Crystals that contain erbium: mean nearest-neighbour distance and degree of spin polarisation near the Fermi level

The table below gives the mean nearest-neighbour distance and degree of spin polarisation near the Fermi level of 8 crystals that contain erbium, calculated with r2SCAN in VASP 6.6.1.

| crystal | mean nearest-neighbour distance (Å) | degree of spin polarisation (%) |
|---|---|---|
| ErAl3 (Cu3Au type) | 2.967 | 85.9 |
| LiErHg2 (Heusler) | 3.051 | 54.9 |
| ErAs (rock salt) | 2.893 | 96.1 |
| ErSb (rock salt) | 3.101 | 94.1 |
| ErNiSb (half-Heusler) | 2.720 | 98.9 |
| ErS (rock salt) | 2.761 | 93.0 |
| ErCd (CsCl type) | 3.216 | 63.8 |
| ErP (rock salt) | 2.802 | 96.3 |

There is a general tendency for the degree of spin polarisation near the Fermi level to be lower where the mean nearest-neighbour distance is larger. An exception can be seen in ErAs, whose mean nearest-neighbour distance (2.893 Å) is larger than that of ErS (2.761 Å), while its degree of spin polarisation near the Fermi level (96.1 %) is higher than that of ErS (93.0 %). Of the crystals in the table, ErCd has the largest mean nearest-neighbour distance, at 3.216 Å, and ErNiSb has the smallest mean nearest-neighbour distance, at 2.720 Å. Down the group, the mean nearest-neighbour distance becomes larger at each step, as the series ErP 2.802 Å, ErAs 2.893 Å, ErSb 3.101 Å shows.